Calculations with MACE-MPA-0 in MACE give the distance to the site's neighbours and change in volume per atom of the 10 point defects in crystals that contain tin listed below.

```
crystal	crystal structure	defect	mean distance to neighbours (Å)	change in volume (%)
SiGeSn2O8	Cmmm	Sb-doped, cell of 24 atoms	2.031	0.87
Sr2ZrSnO6	I4/m	16.7% N	2.083	1.10
Sn3N4	P6_3/m	C-doped, cell of 28 atoms	2.087	0.81
Si4GeSn2C5	P3m1	6.25% Bi	2.351	2.33
Si4GeSn	P3m1	As-doped, cell of 24 atoms	2.505	0.40
V6SnSb	Pm-3	Bi-doped, cell of 32 atoms	2.819	0.61
NaSn2	C2/m	In-doped, cell of 24 atoms	2.968	0.02
Ba3Hf2SnO9	P4/mmm	Rb-doped, cell of 30 atoms	3.012	-0.08
SnSe	rock salt	In-doped, cell of 32 atoms	3.015	-0.39
SnTe	Immm	Pb-doped, −2% biaxial strain in the (110) plane, cell of 32 atoms	3.187	0.35
```

The largest change in volume per atom belongs to Si4GeSn2C5 with 6.25% Bi (2.33 %), the smallest change in volume per atom to In-doped SnSe (-0.39 %). Crystals with a larger change in volume per atom mostly have a smaller distance to the site's neighbours.

The tendency does not hold for Si4GeSn2C5 with 6.25% Bi and Sb-doped SiGeSn2O8. The change in volume per atom of Si4GeSn2C5 with 6.25% Bi is larger (2.33 % against 0.87 %), but its distance to the site's neighbours is larger (2.351 Å against 2.031 Å). Averaged over the 3 crystals that contain germanium, the change in volume per atom is 1.20 %. For the remaining crystals it is 0.35 %.